## Crystals of two elements: maximum zone-centre phonon frequency without LO shift, minimum optical phonon frequency, elastic constant C44 and shear modulus

We report here the maximum zone-centre phonon frequency without LO shift, minimum optical phonon frequency, elastic constant C44 and shear modulus of 11 crystals of two elements, each calculated with EAM in LAMMPS.

```
crystal             max. phonon at Γ, no LO shift (cm⁻¹)  min. optical phonon at Γ (cm⁻¹)  C44 (GPa)  shear modulus (GPa)
Ta5Co11 (P4mm)                                     279.8                            63.26     115.56                 78.4
TaCo3 (Cu3Au type)                                 285.3                           157.67     115.19                 81.3
FePt3 (Cu3Au type)                                 202.5                           105.26     101.33                 78.4
Fe3Pd (Fm-3m)                                      251.9                           207.47     100.24                 66.5
TaW7 (P-4m2)                                       273.6                           102.85      99.90                125.2
FeCo4 (I4/mmm)                                     293.2                           120.12      99.90                 52.7
Ni3Cu4 (I4/mmm)                                    266.5                            79.94      94.66                 61.5
NiPd (P4/mmm)                                      253.9                           167.23      79.23                 49.4
CuAg3 (I4/mmm)                                     187.1                           113.03      54.58                 35.8
CoCu (WC type)                                     294.0                           118.14      49.48                 61.0
CoCu5 (P-3m1)                                      287.8                            53.75      43.51                 51.9
```

Within this set, the elastic constant C44 shows no evident dependence on the maximum zone-centre phonon frequency without LO shift. Of the crystals in the table, 5 contain cobalt. Their mean maximum zone-centre phonon frequency without LO shift is 288.0 cm⁻¹, whereas that of the others is 239.2 cm⁻¹. The maximum zone-centre phonon frequency without LO shift hardly distinguishes FeCo4 (293.2 cm⁻¹) from CoCu (294.0 cm⁻¹), but the elastic constant C44 does, at 99.90 GPa and 49.48 GPa.